Here we give the minimum optical phonon frequency, maximum zone-centre phonon frequency without LO shift and volume per atom of 7 crystals of space group P3. The values come from MACE-MPA-0+D3(BJ) calculations in MACE 0.3.16.

| crystal | min. optical phonon at Γ (cm⁻¹) | max. phonon at Γ, no LO shift (cm⁻¹) | volume per atom (Å³) |
|---|---|---|---|
| Si2SnCO8 | -108 | 1143.59 | 15.0 |
| BiSbI3Cl3 | 41 | 230.54 | 37.5 |
| Ba2GaIn3O8 | -136 | 808.44 | 18.7 |
| Ba2Sc3GaO8 | -97 | 863.25 | 17.9 |
| TiSi2CO8 | -105 | 1167.08 | 15.0 |
| GaSbI3Cl3 | 40 | 287.13 | 34.6 |
| SbAsI3Cl3 | 39 | 292.98 | 36.0 |

As a rule, the volume per atom is smaller where the maximum zone-centre phonon frequency without LO shift is higher. The rule does not always hold. Compare SbAsI3Cl3 and GaSbI3Cl3: maximum zone-centre phonon frequency without LO shift 292.98 cm⁻¹ and 287.13 cm⁻¹, volume per atom 36.0 Å³ and 34.6 Å³. Here the crystal with the higher maximum zone-centre phonon frequency without LO shift has the larger volume per atom, against the trend. The volume per atom averages 36.0 Å³ over the 3 crystals that contain chlorine. Over the other crystals it averages 16.6 Å³. A negative value in this table marks an imaginary phonon frequency. An imaginary frequency means that the structure is not stable in this form.